Maximum zone-centre phonon frequency without LO shift and volume per atom of crystals of space group P-6m2

This entry covers 12 crystals of space group P-6m2. Their maximum zone-centre phonon frequency without LO shift and volume per atom were calculated with PBEsol, using the unnamed plane-wave code.

```
crystal     max. phonon at Γ, no LO shift (cm⁻¹)  volume per atom (Å³)
InAg2Sb                                    188.9                22.387
Ba2Ag2AsP                                  207.4                25.876
K2ZnCdAs2                                  222.6                27.761
Zn2PI                                      224.3                20.416
CaMg14Ta                                   277.8                22.618
La3PbAs3S                                  284.4                32.567
Mn2CoIrGe2                                 284.4                12.841
Ni2AsP                                     315.4                12.974
Ta2SeS                                     348.9                16.023
RuMo3N4                                    603.9                 9.875
TaMo2N3                                    620.8                10.058
ZrNb2RuN4                                  647.9                10.600
```

Of all entries, ZrNb2RuN4 shows the highest maximum zone-centre phonon frequency without LO shift (647.9 cm⁻¹). The lowest maximum zone-centre phonon frequency without LO shift belongs to InAg2Sb (188.9 cm⁻¹). Crystals with a higher maximum zone-centre phonon frequency without LO shift mostly have a smaller volume per atom. The tendency has exceptions.

La3PbAs3S and InAg2Sb do not fit the tendency. The maximum zone-centre phonon frequency without LO shift is 284.4 cm⁻¹ for La3PbAs3S and 188.9 cm⁻¹ for InAg2Sb. The volume per atom is 32.567 Å³ for La3PbAs3S and 22.387 Å³ for InAg2Sb, so the volume per atom of La3PbAs3S is larger. The mean maximum zone-centre phonon frequency without LO shift is 624.2 cm⁻¹ for the 3 crystals that contain nitrogen. It is 261.6 cm⁻¹ for the remaining ones.